The mean nearest-neighbour distance and electron affinity in the following table are calculated values. They were obtained with LDA in SIESTA for 12 films with (100) faces that contain oxygen.

| crystal | crystal structure | film | mean nearest-neighbour distance (Å) | electron affinity (eV) |
|---|---|---|---|---|
| SnO2(100) | I4_1/amd | 6.0 Å | 2.02 | 5.72 |
| ZnSiO3(100) | C2/m | 5.9 Å | 1.79 | 4.39 |
| HfO2(100) | P4_2/nmc | 3.5 Å | 1.96 | 2.47 |
| Ca4SbPO(100) | I4mm | 9.1 Å | 2.49 | 1.81 |
| HfTiO4(100) | I-4m2 | 3.9 Å | 1.88 | 3.62 |
| Ga2O3(100) | C2/m | 6.0 Å | 1.86 | 5.13 |
| YPO4(100) | – | 10 Å, O at the surface | 1.66 | 2.39 |
| CaMnO3(100) | Pnma | 7.9 Å | 1.90 | 5.47 |
| ZnO(100) | P4_2/mnm | 11.0 Å | 1.89 | 4.66 |
| HfWO4(100) | P4/nmm | 3.5 Å | 1.97 | 3.68 |
| LiGaO2(100) | Pna2_1 | 8.1 Å | 1.80 | 4.02 |
| TiO2(100) | rutile | 4.6 Å | 1.81 | 4.84 |

For these crystals, knowing the mean nearest-neighbour distance tells you little about the electron affinity. A close mean nearest-neighbour distance does not mean a close electron affinity. For HfTiO4(100), the mean nearest-neighbour distance is 1.88 Å and the electron affinity 3.62 eV, for CaMnO3(100) the mean nearest-neighbour distance is 1.90 Å and the electron affinity 5.47 eV. The largest electron affinity in the table belongs to SnO2(100) and the smallest electron affinity to Ca4SbPO(100).